For 10 crystals of space group P4/mmm that contain iridium, the basal-plane Drude plasma energy, density of states near the Fermi level and Fermi velocity were calculated with r2SCAN, using the unnamed code. The results are given in the table below.

```
crystal,basal-plane Drude plasma energy (eV),DOS within 0.2 eV of the Fermi level (states/eV per atom),mean Fermi velocity (×10⁵ m/s)
NiIr3,7.989,1.00,4.5
NbIr,7.906,0.77,6.4
TiIr2W,6.694,0.73,4.4
TaCo2Ir,4.290,0.60,3.6
In2CuIr,4.905,0.51,4.6
NbRhIr2,5.739,0.38,6.4
Ga2CuIr,4.373,0.35,4.9
In2Ir,4.896,0.27,8.6
Al2CuIr,5.123,0.25,7.4
TaCuIr2,3.719,0.17,6.0
```

Of all crystals listed, NiIr3 has the highest basal-plane Drude plasma energy (7.989 eV), while TaCuIr2 has the lowest (3.719 eV). On the whole, a higher density of states near the Fermi level goes together with a higher basal-plane Drude plasma energy in this table. The tendency does not hold for every pair. For TaCo2Ir, the density of states near the Fermi level is higher than for Al2CuIr (0.60 states/eV per atom and 0.25 states/eV per atom), but the basal-plane Drude plasma energy is lower (4.290 eV and 5.123 eV). The series Al2CuIr 5.123 eV, Ga2CuIr 4.373 eV, In2CuIr 4.905 eV exchanges one element for the next member of its group, but the basal-plane Drude plasma energy does not change monotonically along it. The mean basal-plane Drude plasma energy is 4.530 eV for the 4 crystals that contain copper and 6.252 eV for the others.